Point defects in crystals that contain sulfur: gap between filled and empty levels and maximum atomic spin moment

Below are the gap between filled and empty levels and maximum atomic spin moment of 8 point defects in crystals that contain sulfur. All values were calculated with PBEsol using VASP 6.6.1.

```
crystal,crystal structure,defect,gap between filled and empty levels (eV),max. spin moment of an atom (μB)
FeAsS,P2_1/c,"Fe-on-S antisite, cell of 36 atoms",0.143,2.034
ZnAg2SnS4,I-42m,"V-doped, cell of 32 atoms",0.000,0.985
Ge2Se3S,C2,"V-doped, cell of 36 atoms",0.564,0.853
PbS,rock salt,"S-on-Pb antisite, cell of 32 atoms",0.000,0.511
Pb2SO5,C2/m,25% In,0.132,0.423
SnS2,Fd-3m,"P-doped, cell of 24 atoms",0.020,0.245
GaS,–,"Cd-doped, sheet, cell of 36 atoms",0.177,0.135
HfSeS,–,"8.33% P, sheet",0.000,0.074
```

For this set of crystals, gap between filled and empty levels and maximum atomic spin moment vary without any clear connection.